We calculated density of states near the Fermi level and Fermi velocity for 12 crystals that contain gallium. The method was PBEsol and the program was VASP. The results are collected in the table below. These results rest on structures relaxed with PBE, which is another method than the one used here. Keep in mind that the mean atomic mass is fixed by the formula. It is not an outcome of the calculations.

| crystal | DOS within 0.2 eV of the Fermi level (states/eV per atom) | mean Fermi velocity (×10⁵ m/s) | mean atomic mass (u) |
|---|---|---|---|
| AlGaPN (R3m) | 0.164 | 4.89 | 35.4 |
| CaGa2 (P6/mmm) | 0.491 | 5.68 | 59.8 |
| GaInP2 (C2/m) | 0.568 | 6.65 | 61.6 |
| LiGa2Ru (Heusler) | 0.436 | 6.91 | 61.9 |
| TiGa3 (I4/mmm) | 0.373 | 5.41 | 64.3 |
| GaNi2Ru (Heusler) | 1.475 | 1.53 | 72.0 |
| YGa2 (P6/mmm) | 0.429 | 6.26 | 76.1 |
| BaGaCu2 (R-3m) | 0.515 | 5.75 | 83.5 |
| GaInAs2 (C2/m) | 0.606 | 7.08 | 83.6 |
| Ga2SbAs (P-4m2) | 0.401 | 10.21 | 84.0 |
| GaAlSb2 (Cm) | 0.399 | 9.49 | 85.1 |
| Ga2Au (antifluorite) | 0.327 | 11.24 | 112.1 |

For the Fermi velocity, the two ends of the range are Ga2Au and GaNi2Ru. Ga2Au sits at the top with 11.24 ×10⁵ m/s, and GaNi2Ru sits at the bottom with 1.53 ×10⁵ m/s. Most crystals with a higher Fermi velocity also have a higher mean atomic mass. This is a tendency, not a strict rule. Not every pair fits. Compare CaGa2 (Fermi velocity 5.68 ×10⁵ m/s, mean atomic mass 59.8 u) with GaNi2Ru (Fermi velocity 1.53 ×10⁵ m/s, mean atomic mass 72.0 u). The Fermi velocity is higher for CaGa2, and yet the mean atomic mass is lower.